Calculated minimum direct gap and effective hole mass of crystals of space group Cm

Using PBEsol as implemented in VASP, the minimum direct gap and effective hole mass were computed for 19 crystals of space group Cm. The table summarizes these values.

```
crystal,minimum direct gap (eV),hole mass (mₑ)
Ba4Y2ScInSe10,1.4,0.5
ScGa5N6,2.2,1.2
YAs3O8,1.9,2.0
InAlSb2,0.5,0.1
YGa2BN4,1.5,1.4
Mg2GeS2O2,1.0,0.6
Mg2CdHgTe4,1.0,0.2
Li2HgSnSe3S,0.9,0.4
Al4In2As3P3,1.5,0.2
LuY3Si6N8O6,3.3,1.5
Cu5Ag3O4,0.3,0.6
AlGa2As3N6,1.2,1.1
Y2Al3BN6,2.3,1.4
TiGeN2O,2.1,1.6
Mg2Zn5O7,1.2,0.6
Ga4InBN6,1.4,0.5
Sc3GaInN5,1.4,0.5
MgZn2GeO4,1.7,1.0
Ta2Nb4O15,2.8,2.0
```

The values of minimum direct gap span the interval between Cu5Ag3O4, at 0.3 eV, and LuY3Si6N8O6, at 3.3 eV. As a rule, though not without exceptions, the crystals whose minimum direct gap is larger are also those whose effective hole mass is larger.

The comparison of Al4In2As3P3 with Mg2GeS2O2 runs against this pattern. Although Al4In2As3P3 has a larger minimum direct gap (1.5 eV versus 1.0 eV), its effective hole mass of 0.2 mₑ is smaller than that of Mg2GeS2O2 (0.6 mₑ). Grouping the table shows a difference in minimum direct gap: a mean of 2.1 eV for the 5 crystals that contain yttrium, and 1.4 eV for the rest.